# The elastic constant C12, transverse speed of sound and shear modulus of crystals of two elements

Here I collect 18 crystals of two elements and give their elastic constant C12, transverse speed of sound and shear modulus, each calculated with MACE-MPA-0 using MACE.

| crystal | C12 (GPa) | transverse speed of sound (km/s) | shear modulus (GPa) |
|---|---|---|---|
| MoSb (CsCl type) | 99 | 2.886 | 83.2 |
| MgB2 (P6/mmm) | 91 | 6.487 | 113.1 |
| CeO (rock salt) | 120 | 2.880 | 69.4 |
| Si3Sn5 (P3m1) | 43 | 1.862 | 16.6 |
| Hg3P2 (Ia-3) | 31 | 0.926 | 7.4 |
| SrO2 (I4/mmm) | 53 | 3.000 | 40.4 |
| SbO (Pm-3m) | 90 | 2.053 | 28.3 |
| Co3Ni (P4/mmm) | 89 | 3.491 | 109.0 |
| CsZn2 (cubic Laves) | 4 | 1.078 | 5.5 |
| Pd3Ru (Cu3Au type) | 154 | 2.543 | 75.8 |
| FePd (WC type) | 140 | 2.514 | 60.4 |
| FeNi (P4/mmm) | 80 | 3.225 | 86.9 |
| Li2Se (antifluorite) | 20 | 3.117 | 27.1 |
| Cu2Ir (I4/mmm) | 124 | 1.958 | 52.3 |
| Si3Sn (P-4m2) | 42 | 3.010 | 31.8 |
| AgSe3 (Im-3m) | 27 | 2.033 | 27.1 |
| WO3 (P6/mmm) | 92 | 3.990 | 97.6 |
| GaAs (rock salt) | 34 | 2.365 | 35.4 |

The highest elastic constant C12 in the table belongs to Pd3Ru, at 154 GPa, and the lowest to CsZn2, at 4 GPa. As a tendency, the elastic constant C12 and the shear modulus rise together in this table.

Compare FePd with Co3Ni. Although FePd has the higher elastic constant C12, 140 GPa against 89 GPa, its shear modulus of 60.4 GPa is lower than that of Co3Ni, 109.0 GPa. MgB2 and SbO have nearly the same elastic constant C12, 91 GPa and 90 GPa, but clearly different shear moduli: 113.1 GPa and 28.3 GPa.